**The density of states near the Fermi level and degree of spin polarisation near the Fermi level of crystals of three elements**

Here I collect 18 crystals of three elements and give their density of states near the Fermi level and degree of spin polarisation near the Fermi level, each calculated with TPSS using VASP. All structures come from an earlier relaxation with PBE.

| crystal | DOS within 0.2 eV of the Fermi level (states/eV per atom) | degree of spin polarisation (%) |
|---|---|---|
| CoPd2Pt (Cm) | 1.1 | 53 |
| TiAlAs2 (P-4m2) | 0.7 | 89 |
| TiAlSb2 (P-4m2) | 0.8 | 97 |
| SmRuSi (P4/nmm) | 2.2 | 83 |
| TaCo6Mo (P4/mmm) | 0.7 | 4 |
| Co6WMo (P4/mmm) | 0.6 | 21 |
| NdCoO3 (cubic perovskite) | 1.8 | 87 |
| NbMnO4 (I-4m2) | 0.2 | 82 |
| Co2NiPt3 (P-3m1) | 1.3 | 79 |
| LiMnO2 (R3m) | 0.6 | 98 |
| ZnFe6Si (P2/m) | 0.6 | 3 |
| FeNi6Pt (Pmm2) | 1.3 | 73 |
| Sr3Ni2O5 (Immm) | 0.3 | 50 |
| FePdRh2 (P4mm) | 1.3 | 8 |
| TaVSe5 (I4mm) | 0.5 | 47 |
| Cr2AsP (Pmn2_1) | 0.9 | 36 |
| FeCo2Pt2 (I4/mmm) | 0.8 | 54 |
| CoNiPd2 (Cm) | 1.2 | 77 |

I find the highest density of states near the Fermi level for SmRuSi, 2.2 states/eV per atom, and the lowest for NbMnO4, 0.2 states/eV per atom. Knowing the density of states near the Fermi level of a crystal in this table tells me little about its degree of spin polarisation near the Fermi level.